Crystals that contain tellurium and their calculated density and minimum direct gap

The table below lists the density and minimum direct gap of 9 crystals that contain tellurium. All values were calculated with r2SCAN in VASP 6.6.1.

```
crystal              density (g/cm³)  minimum direct gap (eV)
YTeCl (P6_3mc)                   4.3                    2.536
Mg2Cd2Te2SeS (Pmm2)              4.5                    1.607
In2Te3 (I4_1md)                  4.8                    1.670
ZnCd2TeSe2 (P3m1)                5.5                    1.025
Ge4SnTe4Se (R3m)                 5.9                    0.788
GeSn2Te2Se (P3m1)                6.0                    0.514
HgZnTe2 (R3m)                    6.8                    0.247
Pb2TeSe (R-3m)                   8.0                    0.891
HgPb2TeO6 (Fm-3m)                9.6                    0.749
```

In the density column, the top value is found for HgPb2TeO6 and the bottom value for YTeCl, 9.6 g/cm³ and 4.3 g/cm³ respectively. Crystals with a larger minimum direct gap tend to have a lower density. The tendency does not hold for Pb2TeSe compared with GeSn2Te2Se. With 0.891 eV its minimum direct gap is larger than the 0.514 eV of GeSn2Te2Se, while its density of 8.0 g/cm³ is higher than 6.0 g/cm³.